# A table of Fermi velocity and density of states near the Fermi level for crystals that contain nitrogen

For 10 crystals that contain nitrogen, we calculate the Fermi velocity and density of states near the Fermi level with optB86b-vdW, running the calculations in VASP 6.6.1, and collect the results in the table below. The structures come from an earlier relaxation with PBE.

```
crystal  structure  mean Fermi velocity (×10⁵ m/s)  DOS within 0.2 eV of the Fermi level (states/eV per atom)
ZrMoN2       P-3m1                            3.51                                                      0.331
ZrTiN2       P-3m1                            3.58                                                      0.433
NbN      NiAs type                            4.47                                                      0.203
AlWN2         P3m1                            2.37                                                      0.692
Nb2CN         Imm2                            3.34                                                      0.529
ZrWN2        P-3m1                            3.75                                                      0.293
Ti2CN         R-3m                            5.84                                                      0.340
ZrRuN2       P-3m1                            2.15                                                      0.702
ZrAlN2       P-3m1                            6.84                                                      0.250
TiNbCN         R3m                            6.11                                                      0.357
```

The table shows an opposing tendency: a higher Fermi velocity usually goes with a lower density of states near the Fermi level. The trend does not hold for TiNbCN and ZrWN2. The Fermi velocity of TiNbCN (6.11 ×10⁵ m/s) exceeds that of ZrWN2 (3.75 ×10⁵ m/s), while the density of states near the Fermi level of TiNbCN (0.357 states/eV per atom) is higher than the 0.293 states/eV per atom of ZrWN2. ZrRuN2 has the highest density of states near the Fermi level in the table, 0.702 states/eV per atom, while NbN has the lowest, 0.203 states/eV per atom.